UPET was used with PET-OMat-S to calculate the elastic constant C11, elastic constant C12 and mean nearest-neighbour distance of the 11 crystals of space group P6_3/mmc tabulated below.

```
crystal  C11 (GPa)  C12 (GPa)  mean nearest-neighbour distance (Å)
ScTaC2      403.61      110.1                                 2.26
NaNbSe2     128.02       54.3                                 2.72
TaRuN2      496.08      254.5                                 2.18
TaV2C2      378.89      110.0                                 2.07
Al3Co       207.73      134.0                                 2.44
Zr2AgC      196.76       76.0                                 2.49
Zr2TaC2     332.39       77.5                                 2.26
TiIn3C3     189.10      123.4                                 2.27
GaInTe3      47.69       47.2                                 2.87
Na2LiSn      31.61       20.4                                 3.11
BaHfS3       74.50       28.5                                 2.73
```

The largest mean nearest-neighbour distance in the table belongs to Na2LiSn (3.11 Å), and the smallest to TaV2C2 (2.07 Å). In most cases, the entries with a higher elastic constant C11 are those with a smaller mean nearest-neighbour distance. One counter-example is ScTaC2, whose elastic constant C11 of 403.61 GPa is higher than the 378.89 GPa of TaV2C2. Even so, its mean nearest-neighbour distance is larger, at 2.26 Å compared with 2.07 Å.